Here we consider 8 crystals of space group I4/mcm and report their densities of states near the Fermi level, which were calculated at the LDA level with VASP 6.6.1. The geometries were taken from an earlier relaxation with r2SCAN. The mean atomic mass is not a result of the calculations but follows directly from the chemical formula.

| crystal | DOS within 0.2 eV of the Fermi level (states/eV per atom) | mean atomic mass (u) |
|---|---|---|
| Ta2Co | 0.84 | 140.3 |
| Zr2Ir | 1.10 | 124.9 |
| Hf2Ge | 0.42 | 143.2 |
| Zr2Rh | 1.37 | 95.1 |
| Al2Cu | 0.34 | 39.2 |
| Nb2Ni | 1.22 | 81.5 |
| Zr2Fe | 1.01 | 79.4 |
| Hf2Co | 1.04 | 138.6 |

There is no evident connection here between the density of states near the Fermi level and the mean atomic mass. If we separate the 3 crystals that contain zirconium from the rest, their mean density of states near the Fermi level is 1.16 states/eV per atom, against 0.77 states/eV per atom for the others. The highest density of states near the Fermi level in the table belongs to Zr2Rh (1.37 states/eV per atom), and the lowest to Al2Cu (0.34 states/eV per atom).